For 15 crystals of space group P-3m1, the table shows the band gaps. These were obtained from HSE06 calculations in VASP. Before these calculations, the structures were relaxed with r2SCAN. The mean atomic mass follows directly from the formula. No calculation is needed for it.

```
crystal    mean atomic mass (u)  band gap (eV)
PdPtTe4                  135.32            0.0
Cd3TeSe2                 103.80            0.0
Al2InNi3                  57.48            0.0
Zr2HfS6                   61.48            0.7
BaMg2Bi2                 120.78            1.0
BaMg2Sb2                  85.89            1.4
BaMg2As2                  67.16            1.7
Rb2PtC2                   78.01            1.8
BaMg2P2                   49.58            1.8
Ca2MgTe3                  81.21            2.5
YBiO3                     69.18            3.2
ScGa2InO6                 39.52            3.9
BaHfSb2O8                 57.28            4.3
Mg2ZnO3                   27.00            5.0
Y2CN2O2                   35.69            5.2
```

Along BaMg2P2 1.8 eV, BaMg2As2 1.7 eV, BaMg2Sb2 1.4 eV, BaMg2Bi2 1.0 eV, one element is replaced by the next one down its group. Each step lowers the band gap. The table shows an inverse link. A larger band gap mostly comes with a lower mean atomic mass. Ca2MgTe3 and Al2InNi3 go against this tendency. The band gap of Ca2MgTe3 is larger, 2.5 eV against 0.0 eV. Yet its mean atomic mass is higher, 81.21 u against 57.48 u. The 5 crystals that contain oxygen have a mean band gap of 4.3 eV. For the others, the mean is 1.1 eV.